## Minimum direct gaps for crystals of space group C2/m

Calculations with PBEsol in FLEUR gave the minimum direct gaps shown here. The table contains 6 crystals of space group C2/m. Before these calculations, all structures were relaxed with r2SCAN. The mean atomic mass is not a result of the calculations. It follows from the formula.

| crystal | minimum direct gap (eV) | mean atomic mass (u) |
|---|---|---|
| Al2O3 | 4.913 | 20.4 |
| SiGe3O8 | 2.354 | 31.2 |
| NaAuO2 | 1.570 | 63.0 |
| LaSc4InN6 | 1.367 | 43.1 |
| Pb3Te2Se | 0.567 | 159.3 |
| Ge3SnTe4 | 0.328 | 105.9 |

- Among these crystals, the minimum direct gap is largest for Al2O3 (4.913 eV). It is smallest for Ge3SnTe4 (0.328 eV).
- A larger minimum direct gap tends to go with a lower mean atomic mass. The rule does not hold for every pair.
- Against the trend, the mean atomic mass of NaAuO2 is higher than that of LaSc4InN6, at 63.0 u against 43.1 u. This holds although the minimum direct gap of NaAuO2 is larger, at 1.570 eV against 1.367 eV.
- The mean minimum direct gap is 2.946 eV for the 3 crystals that contain oxygen. It is 0.754 eV for the remaining crystals.